The table below lists the maximum shift of a host atom, outward shift of the neighbours and defect formation energy of 15 point defects in crystals that contain silicon, calculated with SevenNet-l3i5 in SevenNet.

| crystal | crystal structure | defect | max. shift of a host atom (Å) | mean outward shift of neighbours (Å) | defect formation energy (eV) |
|---|---|---|---|---|---|
| Si9Ge | R3m | Si vacancy (site 8 of 9), cell of 29 atoms | 2.06 | -0.57 | 1.8 |
| SiGe6Sn5 | P3m1 | Ge vacancy (site 4 of 6), cell of 35 atoms | 0.49 | -0.43 | 0.8 |
| SiGe9 | R3m | Ge vacancy (site 2 of 9), cell of 29 atoms | 0.46 | -0.40 | 1.6 |
| SiGe3 | R-3m | Ge vacancy (site 3 of 3), cell of 31 atoms | 0.46 | -0.38 | 1.3 |
| Si6GeSn2C7 | P3m1 | Si vacancy (site 1 of 6), cell of 47 atoms | 0.39 | 0.35 | 6.0 |
| Si11Sn | R3 | Si vacancy (site 7 of 7), cell of 23 atoms | 0.36 | -0.22 | 2.9 |
| TiCoSi | P-62m | Ti vacancy, cell of 26 atoms | 0.26 | -0.03 | 2.9 |
| SiGeSn2O8 | C2/m | Si-on-Sn antisite, cell of 36 atoms | 0.24 | -0.20 | -2.3 |
| Co2SiGe | P2_1 | Co-on-Si antisite (next to 7 Co, 5 Ge and 1 Si), cell of 32 atoms | 0.23 | -0.01 | 1.3 |
| TaSi4C5 | P3m1 | Si vacancy (site 2 of 4), cell of 39 atoms | 0.23 | 0.21 | 5.8 |
| Si2GeN4 | Imma | Ge vacancy, cell of 27 atoms | 0.16 | 0.09 | 7.0 |
| ZnSiP2 | I-42d | P-on-Zn antisite, cell of 32 atoms | 0.14 | 0.14 | 2.4 |
| TiCoNiSi6 | P3m1 | Si vacancy (next to 1 Co, 3 Ni and 6 Si), cell of 35 atoms | 0.14 | -0.03 | 1.6 |
| Co3NiSi8 | Pm-3m | Si-on-Co antisite, cell of 24 atoms | 0.12 | 0.12 | 2.8 |
| ThFe2Si2 | I4/mmm | Fe-on-Th antisite, cell of 25 atoms | 0.06 | -0.01 | 4.1 |

An inverse relation between maximum shift of a host atom and outward shift of the neighbours is apparent. Crystals whose maximum shift of a host atom is larger generally have a smaller outward shift of the neighbours, though not in every case. One departure from the trend concerns the Si vacancy in Si6GeSn2C7 and the Si vacancy in TiCoNiSi6. With 0.39 Å against 0.14 Å, the Si vacancy in Si6GeSn2C7 has the larger maximum shift of a host atom, but its outward shift of the neighbours (0.35 Å) is larger than that of the Si vacancy in TiCoNiSi6 (-0.03 Å). The outward shift of the neighbours ranges from -0.57 Å for the Si vacancy in Si9Ge to 0.35 Å for the Si vacancy in Si6GeSn2C7. All defects are taken as neutral. Their energies are given for atoms exchanged with the pure elements.